Density, band gap and mean nearest-neighbour distance of crystals that contain yttrium from calculation

The table below collects the calculated density, band gap and mean nearest-neighbour distance of 17 crystals that contain yttrium, obtained with PBE in VASP. Mean atomic masses are taken from the formula rather than from the calculations.

| crystal | structure | density (g/cm³) | mean atomic mass (u) | band gap (eV) | mean nearest-neighbour distance (Å) |
|---|---|---|---|---|---|
| LaYCl6 | P-3 | 3.53 | 55 | 3.76 | 2.809 |
| Y2Si3N4O3 | P-42_1m | 4.22 | 31 | 2.83 | 1.805 |
| YGaN2 | R-3m | 6.34 | 47 | 1.60 | 2.276 |
| YScGa2N4 | Cm | 5.76 | 41 | 1.27 | 2.119 |
| Y2Sc3Al2InN8 | Pmm2 | 5.18 | 37 | 0.73 | 2.202 |
| YSc6InN8 | Pmm2 | 5.00 | 37 | 0.28 | 2.256 |
| YScPdO4 | I4mm | 5.83 | 43 | 0.17 | 2.094 |
| YMn6Ge2Sn4 | P6/mmm | 8.01 | 80 | 0.00 | 2.653 |
| YAgAs2 | P4/nmm | 6.96 | 87 | 0.00 | 2.842 |
| Y2Sc3InSb6 | Cm | 5.75 | 97 | 0.00 | 2.991 |
| LaYNi2C4 | Pmm2 | 6.20 | 49 | 0.00 | 1.857 |
| YAlGe | Cmcm | 5.09 | 63 | 0.00 | 2.804 |
| TbY2ClO4 | P4/mmm | 5.25 | 55 | 0.00 | 2.364 |
| YAl2Ga4SbN8 | I-4m2 | 5.18 | 41 | 0.00 | 1.989 |
| Y2MgNiAg | Cmmm | 5.44 | 74 | 0.00 | 2.825 |
| YIn3N4 | Cmmm | 7.53 | 61 | 0.00 | 2.352 |
| YNi | Pnma | 6.05 | 74 | 0.00 | 2.702 |

- A larger mean nearest-neighbour distance is, for the most part, accompanied by a higher mean atomic mass.
- For YSc6InN8, the mean nearest-neighbour distance of 2.256 Å exceeds the 1.857 Å of LaYNi2C4, yet its mean atomic mass is lower, 37 u against 49 u, contrary to the trend.
- A further exception is found for LaYCl6 and YMn6Ge2Sn4. LaYCl6 has the larger mean nearest-neighbour distance (2.809 Å against 2.653 Å), yet its mean atomic mass of 55 u is lower than the 80 u of YMn6Ge2Sn4.
- At the top of the range in mean nearest-neighbour distance stands Y2Sc3InSb6 with 2.991 Å, while Y2Si3N4O3, with 1.805 Å, sits at the bottom.